We calculate the maximum gap near the Fermi level and maximum atomic spin moment of 6 tungsten-doped crystals with PBE in VASP and collect the values in the table below.

| crystal | crystal structure | defect | max. gap near the Fermi level (eV) | max. spin moment of an atom (μB) |
|---|---|---|---|---|
| TaNbB2O8 | I-4m2 | W-doped, cell of 48 atoms | 2.3 | 0.64 |
| Rb2TiCl6 | Fm-3m | W-doped, cell of 36 atoms | 2.0 | 1.40 |
| AlInO3 | R32 | W-doped, cell of 40 atoms | 2.3 | 2.03 |
| TiTa2NiO8 | Imm2 | W-doped, cell of 36 atoms | 0.3 | 1.44 |
| Mn5O8 | C2/m | W-doped, cell of 26 atoms | 0.2 | 4.22 |
| LiIO3 | P6_3 | W-doped, cell of 30 atoms | 3.3 | 0.12 |

Crystals with a larger maximum gap near the Fermi level mostly have a smaller maximum atomic spin moment. W-doped AlInO3 breaks the pattern relative to W-doped Rb2TiCl6. Its maximum gap near the Fermi level is larger (2.3 eV against 2.0 eV), and still its maximum atomic spin moment is larger (2.03 μB against 1.40 μB). Of all entries, W-doped Mn5O8 reaches the largest maximum atomic spin moment (4.22 μB), while W-doped LiIO3 stays at the smallest (0.12 μB).